Calculated formation energy, lattice parameter a and density for crystals of space group P4/nmm that contain nitrogen

Below are the formation energy, lattice parameter a and density for 8 crystals of space group P4/nmm that contain nitrogen. All values were calculated with PBE using VASP.

```
crystal  formation energy (eV/atom)   a (Å)  density (g/cm³)
CrWN                        -0.1491  2.9729             12.8
TiWN                        -0.2624  3.0414             11.3
CrMoN                       -0.2671  2.9716              8.4
ZrTaN                       -0.7321  3.1152             10.6
HfTaN                       -0.7334  3.1228             14.1
TiTaN                       -0.7740  3.0802             10.5
HfMoN2                      -0.9474  3.1026             11.5
ScHfN2                      -1.8961  3.1942              9.0
```

On the whole, the formation energy is lower where the lattice parameter a is larger. Against this tendency, ZrTaN has a larger lattice parameter a than TiTaN (3.1152 Å against 3.0802 Å) and still a higher formation energy (-0.7321 eV/atom against -0.7740 eV/atom). A second exception involves HfTaN and HfMoN2. HfTaN has the larger lattice parameter a (3.1228 Å against 3.1026 Å), yet its formation energy of -0.7334 eV/atom is higher than the -0.9474 eV/atom found for HfMoN2. For TiTaN 3.0802 Å, ZrTaN 3.1152 Å, HfTaN 3.1228 Å, where a single element moves down its group, the lattice parameter a rises every time.